**Computed shear modulus and density of states near the Fermi level of crystals of two elements**

All values in the table come from r2SCAN calculations in GPAW 26.7.0, and they cover the shear modulus and density of states near the Fermi level of 11 crystals of two elements.

| crystal | structure | shear modulus (GPa) | DOS within 0.2 eV of the Fermi level (states/eV per atom) |
|---|---|---|---|
| AlPt | R-3m | 61 | 0.25 |
| AlPd | CsCl type | 58 | 0.30 |
| ZrHf | R-3m | 40 | 1.43 |
| LiCd | Fd-3m | 19 | 0.31 |
| PtSn2 | fluorite | 27 | 0.32 |
| LaAg | CsCl type | 19 | 0.85 |
| Al2Ru | antifluorite | 44 | 0.40 |
| YPt2 | cubic Laves | 77 | 0.52 |
| ZrRu | CsCl type | 87 | 0.26 |
| MnB2 | P6/mmm | 112 | 0.42 |
| SnTe | NiAs type | 21 | 0.15 |

For these crystals, the shear modulus does not follow the density of states near the Fermi level in any obvious way.